For 7 crystals of space group P-6m2 that contain nitrogen, the lattice parameter a and density of states near the Fermi level were calculated with TPSS using VASP, and the results are given below.

```
crystal  a (Å)  DOS within 0.2 eV of the Fermi level (states/eV per atom)
TaWCN    2.940                                                        0.2
ZrHfN2   3.166                                                        0.3
ZrVN2    2.977                                                        0.5
ZrRuN2   3.137                                                        0.7
TiTaCN   2.985                                                        0.6
TaNbCN   3.000                                                        0.5
ZrTiN2   3.073                                                        0.3
```

No clear connection between the lattice parameter a and the density of states near the Fermi level can be seen in this table. The largest lattice parameter a belongs to ZrHfN2, at 3.166 Å, while TaWCN has the smallest, at 2.940 Å. On average, the lattice parameter a is 2.975 Å for the 3 crystals that contain tantalum and 3.088 Å for the rest.